# Crystals that contain niobium: volume per atom, density and formation energy

This table holds calculated volume per atom, density and formation energy for 9 crystals that contain niobium. The method is optB88-vdW, and the program is CP2K. The column with the mean atomic mass needs no calculation. The formula fixes it.

| crystal | structure | volume per atom (Å³) | mean atomic mass (u) | density (g/cm³) | formation energy (eV/atom) |
|---|---|---|---|---|---|
| TaNbW2S8 | P1 | 18.799 | 74.8 | 6.61 | -1.1989 |
| NbWSi3Ge | Pm | 14.950 | 72.3 | 8.03 | -0.1393 |
| TaNb3 | Fm-3m | 18.069 | 114.9 | 10.56 | -0.0015 |
| NbSnS4 | P-6m2 | 21.257 | 56.6 | 4.42 | -0.7012 |
| KNbCl6 | I-4m2 | 29.103 | 43.1 | 2.46 | -1.7530 |
| Ta2NbW3 | Cmm2 | 17.043 | 167.7 | 16.34 | -0.0235 |
| TaNbN2 | Pmm2 | 10.991 | 75.5 | 11.40 | -1.4155 |
| Zr2NbCN2 | Imm2 | 12.079 | 52.6 | 7.23 | -1.4788 |
| Zr3NbSi2Ge2 | Pm | 18.005 | 71.0 | 6.55 | -0.6332 |

The formation energy ranges from -1.7530 eV/atom for KNbCl6 up to -0.0015 eV/atom for TaNb3. Crystals with a higher formation energy mostly have a higher mean atomic mass too. TaNbN2 and Zr3NbSi2Ge2 are one counterexample. The formation energy of Zr3NbSi2Ge2 (-0.6332 eV/atom) is higher than that of TaNbN2 (-1.4155 eV/atom), but the mean atomic mass of Zr3NbSi2Ge2 (71.0 u) is lower than that of TaNbN2 (75.5 u).